Table of calculated band gap, electron affinity and ionisation energy for films that contain cadmium

Listed below are the band gap, electron affinity and ionisation energy of 15 films that contain cadmium, as calculated with PBE using GPAW 26.7.0.

```
crystal	crystal structure	film	band gap (eV)	electron affinity (eV)	ionisation energy (eV)
ZnCdSeS(11-20)	R3m	4.1 Å	2.248	3.73	5.980
MgCdSe2(10-10)	P6_3mc	3.7 Å	2.200	3.64	5.845
CdZnS2(11-20)	P3m1	8.0 Å	2.121	4.07	6.190
MgCd2SeS2(11-20)	P3m1	6.3 Å	2.014	3.96	5.971
Mg3CdO4(010)	Cm	8.4 Å	1.995	3.61	5.602
CdPbTeS(11-20)	R3m	8.5 Å	1.787	3.49	5.280
CdTe(11-20)	wurtzite	9.3 Å	1.571	3.87	5.441
MgCd2Se3(10-10)	P6_3mc	11.3 Å	1.436	4.37	5.809
ZrCdSeC(11-20)	P3m1	4.0 Å	1.159	2.99	4.144
HgCdSe2(11-20)	P3m1	8.8 Å	1.108	4.54	5.646
Cd6Te5Se(10-10)	P31m	20.8 Å	0.971	4.36	5.332
CdSiAs2(110)	I-42d	8.5 Å	0.832	4.26	5.088
CaCd2P2(11-20)	P-3m1	8.6 Å	0.710	3.64	4.351
SrCdGeTe4(100)	–	13 Å, Te at the surface	0.631	4.79	5.421
MgZn2CdO4(110)	Amm2	7.7 Å	0.602	4.70	5.300
```

The band gap ranges from 0.602 eV for MgZn2CdO4(110) to 2.248 eV for ZnCdSeS(11-20). In general, a larger band gap is accompanied by a higher ionisation energy. An exception to this trend is ZrCdSeC(11-20): its band gap is larger than that of SrCdGeTe4(100) (1.159 eV vs 0.631 eV), yet its ionisation energy is lower (4.144 eV vs 5.421 eV). The 4 crystals that contain sulfur have a mean band gap of 2.042 eV, whereas the mean for the remaining crystals is 1.201 eV.